**A table of computed lattice parameter a, bulk modulus and maximum zone-centre phonon frequency without LO shift for crystals of space group Fm-3m that contain nitrogen**

We report the lattice parameter a, bulk modulus and maximum zone-centre phonon frequency without LO shift of 8 crystals of space group Fm-3m that contain nitrogen. All values were computed with PBEsol in the unnamed code.

| crystal | a (Å) | bulk modulus (GPa) | max. phonon at Γ, no LO shift (cm⁻¹) |
|---|---|---|---|
| Y6Al2N | 9.491 | 66.5 | 423 |
| Mg2Sc6N | 9.048 | 65.2 | 415 |
| Ca6SiBiN2 | 9.583 | 60.7 | 413 |
| Ca6BiSbN2 | 9.647 | 60.6 | 417 |
| Ca6AuSiN2 | 9.517 | 60.6 | 412 |
| Ca6SiSnN2 | 9.586 | 60.0 | 395 |
| Ca6SnBiN2 | 9.679 | 58.8 | 393 |
| Ca6PbBiN2 | 9.702 | 57.4 | 388 |

At 423 cm⁻¹, Y6Al2N shows the highest maximum zone-centre phonon frequency without LO shift of the set. Ca6PbBiN2 shows the lowest, with 388 cm⁻¹. We observe a positive trend between the bulk modulus and the maximum zone-centre phonon frequency without LO shift. Exceptions may occur. An exception appears for Ca6SiBiN2 and Ca6BiSbN2. Their bulk moduli are 60.7 GPa and 60.6 GPa, so the bulk modulus of Ca6SiBiN2 is higher. Their maximum zone-centre phonon frequencies without LO shift are 413 cm⁻¹ and 417 cm⁻¹, so the maximum zone-centre phonon frequency without LO shift of Ca6SiBiN2 is lower.

Such calculations leave open whether each of these crystals can be made. Some are so far known only on paper.